Minimum direct gap and effective electron mass of crystals of space group Cm

For 13 crystals of space group Cm, I calculated minimum direct gap and effective electron mass with LDA in SIESTA 5.4.2, and the table collects them. Before these runs, all structures were relaxed with PBEsol.

| crystal | minimum direct gap (eV) | electron mass (mₑ) |
|---|---|---|
| MgZn6CdO8 | 0.92 | 0.164 |
| Al2Ga3BN6 | 3.19 | 0.290 |
| Mg5ZnO6 | 2.97 | 0.323 |
| Al2In3SbP4 | 0.76 | 0.090 |
| Mg4TeSe3 | 1.94 | 0.176 |
| ZnCd2HgS4 | 0.38 | 0.096 |
| Mg5SnO6 | 2.12 | 0.584 |
| Ge3TeSeS | 0.37 | 0.215 |
| AlGa2BN4 | 3.02 | 0.325 |
| Ge2TeS | 0.46 | 0.179 |
| Mg2SiGeO6 | 3.24 | 0.373 |
| Al2GaInO6 | 2.74 | 0.299 |
| Sc2SiGeO7 | 4.48 | 2.181 |

For Al2In3SbP4 the effective electron mass is 0.090 mₑ, the smallest in the set, whereas Sc2SiGeO7 reaches 2.181 mₑ, the largest. There is a tendency for effective electron mass and minimum direct gap to rise together: where the effective electron mass is larger, the minimum direct gap is usually larger too. Mg5SnO6 goes against this: its effective electron mass is larger than that of Al2Ga3BN6 (0.584 mₑ against 0.290 mₑ), yet its minimum direct gap is smaller, 2.12 eV against 3.19 eV. There is also a mismatch between Ge3TeSeS and MgZn6CdO8. With 0.215 mₑ, Ge3TeSeS has a larger effective electron mass than MgZn6CdO8 at 0.164 mₑ, and still the minimum direct gap of Ge3TeSeS, 0.37 eV, is smaller than the 0.92 eV found for MgZn6CdO8. If you take the 4 crystals that contain germanium, their effective electron mass averages 0.737 mₑ, while the rest come to 0.261 mₑ. These results say nothing about whether all the crystals can be made, and some of them exist only on paper.